### Table of effective hole mass, effective electron mass and formation energy for crystals of space group Amm2 that contain oxygen

All values of effective hole mass, effective electron mass and formation energy in this table come from PBEsol calculations performed with VASP 6.6.1 on 7 crystals of space group Amm2 that contain oxygen.

| crystal | hole mass (mₑ) | electron mass (mₑ) | formation energy (eV/atom) |
|---|---|---|---|
| Ca8Bi3AsO2 | 0.211 | 0.22 | -1.6218 |
| MgZn3O4 | 0.609 | 0.22 | -1.7679 |
| TiGeO3 | 0.659 | 1.10 | -2.2837 |
| Sr2ZrGeO6 | 1.441 | 0.35 | -2.8554 |
| Ba2ZrGeO6 | 1.453 | 0.35 | -2.8633 |
| Ca2ZrTiO6 | 1.628 | 0.78 | -3.2465 |
| Ca2ZrGeO6 | 1.661 | 0.42 | -2.7937 |

Crystals with a larger effective hole mass tend to have a lower formation energy. An exception is Ca2ZrGeO6: its effective hole mass (1.661 mₑ) is larger than that of Ba2ZrGeO6 (1.453 mₑ), yet its formation energy, -2.7937 eV/atom, is higher than that of Ba2ZrGeO6 (-2.8633 eV/atom). Along the series Ca2ZrGeO6 1.661 mₑ, Sr2ZrGeO6 1.441 mₑ, Ba2ZrGeO6 1.453 mₑ, where one element moves down its group, the effective hole mass does not change in one direction throughout.